**Calculated volume per atom, density and effective hole mass for crystals of four elements**

For 13 crystals of four elements I calculated the volume per atom, density and effective hole mass with BLYP, using SIESTA, and collected the results in the table below.

```
crystal             volume per atom (Å³)  density (g/cm³)  hole mass (mₑ)
LaGa2BiO6 (R3)                    13.096             7.40            2.02
NaLaZr2O6 (I-42m)                 14.282             5.12            1.34
Mg3ZnSi4N8 (P1)                   11.127             3.38            1.29
ScGa2BiO6 (R3)                    12.552             6.47            3.06
HfSi3PbO9 (P-6c2)                 14.450             5.04            1.26
Ca2ScNbO6 (P4/mmm)                13.523             3.86            1.50
CaMgCdS3 (P-62m)                  24.481             3.09            0.73
ZrHfPb2O6 (P4mm)                  15.326             8.45            0.74
ScTaPd2Pb2 (R3m)                  23.169            10.19            0.86
NaLaHf2O6 (I-42m)                 13.978             7.30            1.29
Cs2MnSnTe4 (Fddd)                 46.525             4.24            0.35
YAlGa2N4 (Cmm2)                   13.511             4.78            1.52
NaLaSn2O6 (I-42m)                 14.140             5.82            1.35
```

The largest effective hole mass in the table belongs to ScGa2BiO6 (3.06 mₑ). The smallest belongs to Cs2MnSnTe4 (0.35 mₑ). Looking down the columns, crystals with a larger effective hole mass usually show a smaller volume per atom. Compare Ca2ScNbO6 with Mg3ZnSi4N8. Although Ca2ScNbO6 has the larger effective hole mass, 1.50 mₑ against 1.29 mₑ, its volume per atom of 13.523 Å³ is larger than that of Mg3ZnSi4N8, 11.127 Å³.